Tabulated minimum optical phonon frequency, maximum zone-centre phonon frequency without LO shift and volume per atom for crystals of space group F-43m

Calculated values of the minimum optical phonon frequency, maximum zone-centre phonon frequency without LO shift and volume per atom are given below for 10 crystals of space group F-43m. They were obtained with r2SCAN, using VASP 6.6.1.

| crystal | min. optical phonon at Γ (cm⁻¹) | max. phonon at Γ, no LO shift (cm⁻¹) | volume per atom (Å³) |
|---|---|---|---|
| BaSiSO6 | -383.89 | 691.0 | 10.46 |
| MgZrAlIr | 150.85 | 338.4 | 16.54 |
| SiGeO4 | -125.55 | 1170.0 | 18.98 |
| TaNbW2 | 160.44 | 235.6 | 16.79 |
| CuAgPdSb | 95.16 | 138.3 | 16.81 |
| InCd2Ag | 58.40 | 101.8 | 21.53 |
| ZrInFeCo | 199.72 | 235.3 | 15.02 |
| TiTaCuRu | 128.25 | 232.1 | 14.98 |
| TaW2Mo | 171.50 | 232.6 | 16.29 |
| Li2CuSb | 127.30 | 360.1 | 15.67 |

For these crystals, knowledge of the maximum zone-centre phonon frequency without LO shift gives no clear indication of the volume per atom. Among the crystals listed, InCd2Ag has the largest volume per atom, at 21.53 Å³, whereas the smallest volume per atom, 10.46 Å³, belongs to BaSiSO6.

Imaginary frequencies are given in the table with a negative sign. Their presence shows that the structure, as given, is not stable. The calculations do not establish that every one of these crystals can be made, and a number of them exist only on paper.